Table of crystals of space group I-42d with band gaps

The table holds 10 crystals of space group I-42d. It lists their band gaps. VASP 6.6.1 was used to compute these with DD-RSH-CAM. The geometry of each crystal was first relaxed with HSE06. The mean atomic mass is not a calculated result. It follows from the formula.

| crystal | band gap (eV) | mean atomic mass (u) |
|---|---|---|
| SnS2 | 3.7 | 60.94 |
| AlAgSe2 | 2.7 | 73.20 |
| SnSe2 | 2.6 | 92.22 |
| CuBSe2 | 2.6 | 58.07 |
| Ga2SiS | 2.0 | 49.90 |
| CdSiP2 | 2.0 | 50.61 |
| ZnSiAs2 | 1.7 | 60.83 |
| CdGeP2 | 1.6 | 61.75 |
| SrSiAs2 | 1.4 | 66.39 |
| CdSiAs2 | 1.3 | 72.58 |

The band gap ranges from 1.3 eV to 3.7 eV. The low end is CdSiAs2. The high end is SnS2. Knowing the band gap does not help to predict the mean atomic mass for these crystals.